The table lists the formation energy, volume per atom and density of states near the Fermi level of 8 crystals that contain silver, calculated with PBEsol in VASP.

```
crystal   structure  formation energy (eV/atom)  volume per atom (Å³)  DOS within 0.2 eV of the Fermi level (states/eV per atom)
LiAgH2O2         Pm                      -0.962                  10.2                                                      0.037
InAgPt2      P4/mmm                      -0.315                  16.3                                                      0.249
In2CuAg5         Pm                      -0.034                  17.1                                                      0.317
Al5Ag        P4/mmm                      -0.024                  16.2                                                      0.374
AgSn      NiAs type                      -0.011                  22.5                                                      0.363
Al3InAg2       Fmm2                       0.017                  18.3                                                      0.379
Ag3Ru7        P-6m2                       0.101                  14.2                                                      0.680
TmCo3Ag2     P6/mmm                       0.197                  15.6                                                      2.462
```

As a tendency, the density of states near the Fermi level grows with the formation energy across these crystals. AgSn has a higher formation energy than Al5Ag (-0.011 eV/atom against -0.024 eV/atom), yet its density of states near the Fermi level is lower: 0.363 states/eV per atom against 0.374 states/eV per atom.